Here you will find 8 films with (11-20) faces, each with its surface energy, band gap and mean nearest-neighbour distance as calculated in CP2K 2026.2 at the rev-vdW-DF2 level.

```
crystal         crystal structure    film  surface energy (J/m²)  band gap (eV)  mean nearest-neighbour distance (Å)
Al2CS(11-20)                 R-3m   8.0 Å                    1.8            0.0                                2.104
HfN(11-20)               wurtzite   8.6 Å                    1.4            0.0                                2.062
LuB2(11-20)                P6/mmm   9.6 Å                    2.9            0.0                                2.032
MoN(11-20)                WC type  10.0 Å                    2.4            0.0                                2.143
InBSbN(11-20)                P3m1   7.2 Å                    0.4            0.2                                1.838
CdHgS2(11-20)                P3m1   6.2 Å                    0.4            1.5                                2.519
ZnCdTe2(11-20)               P3m1   8.8 Å                    0.3            1.7                                2.695
LaYO3(11-20)                 P3m1   3.8 Å                    1.2            2.6                                2.181
```

A larger band gap tends to come with a lower surface energy in this table. It does not hold for LaYO3(11-20) and InBSbN(11-20). Here the crystal with the larger band gap, LaYO3(11-20) (2.6 eV against 0.2 eV), is also the one whose surface energy is higher (1.2 J/m² against 0.4 J/m²).